# Point defects in crystals that contain oxygen compared by maximum gap near the Fermi level, maximum shift of a host atom and outward shift of the neighbours

Each row gives the calculated maximum gap near the Fermi level, maximum shift of a host atom and outward shift of the neighbours of one of 10 point defects in crystals that contain oxygen (PBEsol, GPAW 26.7.0).

\begin{tabular}{lrrrrr}
\hline
crystal & crystal structure & defect & max. gap near the Fermi level (eV) & max. shift of a host atom (Å) & mean outward shift of neighbours (Å) \\
\hline
TaNb2VO10 & P-4 & Ta-on-Nb antisite, cell of 28 atoms & 2.12 & 0.0 & 0.0 \\
GeSnO4 & Pmn2\_1 & O vacancy (next to 3 Ge), cell of 23 atoms & 0.30 & 0.2 & 0.0 \\
Al2O3 & R3m & O vacancy (site 3 of 3), cell of 34 atoms & 3.10 & 0.7 & -0.1 \\
ZrHfTi2O8 & Pm & Hf-on-Ti antisite (site 2 of 2), cell of 24 atoms & 3.01 & 0.1 & 0.1 \\
SnSiO4 & Cmmm & Sn-on-Si antisite, +1\% biaxial strain in the (001) plane, cell of 24 atoms & 2.18 & 0.2 & 0.2 \\
HfGeO4 & I4\_1/a & Ge vacancy, cell of 23 atoms & 3.40 & 0.2 & 0.2 \\
MgZn2O3 & R3 & O vacancy (site 4 of 4), cell of 23 atoms & 1.59 & 0.3 & -0.2 \\
Sc2AlInO6 & R3 & O vacancy (site 2 of 2), cell of 39 atoms & 1.97 & 0.3 & 0.0 \\
Mg3ZnSiGeO8 & P3m1 & O vacancy (site 3 of 4), cell of 27 atoms & 2.31 & 0.1 & -0.1 \\
SiGe3N4O2 & P1 & O vacancy (next to 2 Ge), cell of 29 atoms & 2.89 & 0.3 & -0.3 \\
\hline
\end{tabular}

Of all entries, the Ge vacancy in HfGeO4 has the largest maximum gap near the Fermi level, at 3.40 eV, while the O vacancy in GeSnO4 has the smallest, at 0.30 eV. In this table, outward shift of the neighbours and maximum gap near the Fermi level show no clear relation.